**Table of densities of states near the Fermi level for crystals that contain oxygen**

Here are 10 crystals that contain oxygen with their densities of states near the Fermi level, calculated with LDA using SIESTA. The crystal structures were relaxed with r2SCAN before these calculations. The average atomic mass column needs no calculation beyond the formula itself.

```
crystal             mean atomic mass (u)  DOS within 0.2 eV of the Fermi level (states/eV per atom)
Fe2O3 (R-3c)                       31.94                                                      1.321
NbO2 (I4_1/amd)                    41.63                                                      0.251
Sr2CuWO6 (I4/m)                    51.86                                                      0.316
WGeO4 (P4/mmm)                     53.41                                                      0.530
Sr2NbPbO6 (P4/mmm)                 57.13                                                      0.084
Sr2NbBiO6 (P4/mmm)                 57.31                                                      0.124
HfWO4 (Cmmm)                       71.05                                                      0.738
ZnHgO2 (I4_1/amd)                  74.49                                                      0.125
IrO2 (I4_1/amd)                    74.74                                                      0.577
Y6O (P-31m)                        78.49                                                      1.458
```

As far as this table goes, knowing the mean atomic mass tells you little about the density of states near the Fermi level. Of all the crystals here, Y6O has the highest density of states near the Fermi level (1.458 states/eV per atom) and Sr2NbPbO6 the lowest (0.084 states/eV per atom). On average, the density of states near the Fermi level is 0.153 states/eV per atom for the 3 crystals that contain niobium and 0.724 states/eV per atom for the others.